Using SevenNet 0.13.0 with SevenNet-l3i5, the maximum shift of a host atom and defect formation energy were calculated for 16 nitrogen interstitials, and the results are collected in the table below.

```
crystal    crystal structure                            defect  max. shift of a host atom (Å)  defect formation energy (eV)
MoB2                    R-3m  N interstitial, cell of 25 atoms                           0.31                           1.9
Si2GeN4                   Cc  N interstitial, cell of 29 atoms                           0.53                           3.6
FeCo2NiB4               Amm2  N interstitial, cell of 25 atoms                           0.30                           2.1
EuAl9Co2              P6/mmm  N interstitial, cell of 25 atoms                           0.17                          -1.1
Zr2Hf3N5                R-3m  N interstitial, cell of 31 atoms                           0.36                           2.3
GaInN2                  P3m1  N interstitial, cell of 37 atoms                           0.61                           2.1
In4CN3                 Pm-3m  N interstitial, cell of 33 atoms                           0.56                          -0.9
Ti2N                P4_2/mnm  N interstitial, cell of 25 atoms                           0.09                           2.4
TiGa3N4                Pm-3m  N interstitial, cell of 33 atoms                           0.66                           1.7
TaMoN                 P4/nmm  N interstitial, cell of 25 atoms                           0.35                           0.3
ZrSi5N8                  I-4  N interstitial, cell of 29 atoms                           0.91                           2.3
HfMoN2                 P-6m2  N interstitial, cell of 37 atoms                           0.34                           2.9
ZrAlWC                 P-6m2  N interstitial, cell of 33 atoms                           0.13                          -1.1
Au                       fcc  N interstitial, cell of 28 atoms                           0.27                           3.6
W2B                   I4/mcm  N interstitial, cell of 25 atoms                           0.35                           1.7
NiS                NiAs type  N interstitial, cell of 37 atoms                           0.89                           1.6
```

For this set of crystals, the maximum shift of a host atom does not follow the defect formation energy in any obvious way. The defect energies are for neutral defects, with atoms exchanged with the pure elements.